Each of the 17 crystals of 5 elements below was calculated with rev-vdW-DF2 in VASP, and the table gives the resulting mean nearest-neighbour distance and density.

```
crystal,structure,mean nearest-neighbour distance (Å),density (g/cm³)
Li2C2SN2O,Pm,1.45,1.575
Nb3Co3Si2GeSn,Pm,2.39,7.498
Nb3Ni3Si2GeSn,Pm,2.40,7.405
ReMo3Te2SeS5,Pm,2.47,6.745
Nb3Ir3Si2GeSn,Pm,2.51,10.489
TiMoTeSe2S,Pm,2.53,5.893
WMo3Te4Se3S,Pm,2.57,7.518
Ge3PbTeSe2S,Pm,2.59,6.070
TaMoTe2SeS,P3m1,2.60,7.817
Mg2Mn2Te2SeS,P4mm,2.63,4.959
TaNbTe2SeS,P3m1,2.63,7.423
Hf2W2Te6SeS,Pm,2.67,8.490
ScGeSbTeSe3,Pm,2.73,5.468
CaSn2PbI4F4,P4mm,2.76,5.798
Bi2Sb2Te3SeS2,Cm,2.84,6.573
Bi3SbTe3SeS2,Cm,2.90,6.969
ScGe2BiSb2Te8,R3m,2.95,6.309
```

The largest mean nearest-neighbour distance in the set belongs to ScGe2BiSb2Te8 at 2.95 Å, the smallest to Li2C2SN2O at 1.45 Å. In this table the mean nearest-neighbour distance and the density show no clear relation. For ReMo3Te2SeS5 the mean nearest-neighbour distance is 2.47 Å and the density 6.745 g/cm³. For Nb3Ir3Si2GeSn the mean nearest-neighbour distance is about the same, 2.51 Å, but the density is 10.489 g/cm³. These calculations say nothing about whether each crystal can be made, and some of them exist only on paper.